Values of change in volume per atom and distance to the site's neighbours for point defects in crystals that contain titanium

For 13 point defects in crystals that contain titanium, the table gives the change in volume per atom and distance to the site's neighbours, all calculated in tblite at the GFN1-xTB level.

```
crystal  crystal structure                      defect  change in volume (%)  mean distance to neighbours (Å)
Ti8C5                 R-3m                       20% P                  9.19                            2.327
TiO                  P-62m                    5.56% Pb                  2.55                            2.437
Ti3CN2               P-3m1                    16.7% Mo                  2.51                            2.330
HfTi4N5               C2/m   C-doped, cell of 30 atoms                  0.90                            2.112
Ti6C5N               P-3m1                    4.17% Hf                  0.87                            2.244
Ti4CN3                Pmmm                     8.33% O                  0.62                            2.171
Ti                     hcp  Mo-doped, cell of 36 atoms                  0.17                            2.946
TiN              rock salt                    12.5% Zr                  0.01                            2.158
Ti2CuS4             spinel  Al-doped, cell of 28 atoms                 -0.73                            2.238
Ti3WC4                R-3m                     8.33% V                 -0.95                            2.135
TiS2                 Fd-3m  Ta-doped, cell of 48 atoms                 -2.16                            2.390
Ti4CN                 Cmmm   W-doped, cell of 24 atoms                 -2.25                            2.118
Ti4C3                 R-3m  Cd-doped, cell of 28 atoms                 -3.42                            2.457
```

At 2.946 Å, the distance to the site's neighbours of Mo-doped Ti is the largest distance to the site's neighbours here. The smallest distance to the site's neighbours is that of C-doped HfTi4N5, at 2.112 Å. For this set, the distance to the site's neighbours and the change in volume per atom look largely unrelated.

TiO with 5.56% Pb and Cd-doped Ti4C3 have nearly the same distance to the site's neighbours (2.437 Å and 2.457 Å), but clearly different values of change in volume per atom: 2.55 % and -3.42 %. The mean distance to the site's neighbours is 2.189 Å across the 6 crystals that contain nitrogen, compared with 2.419 Å across the others.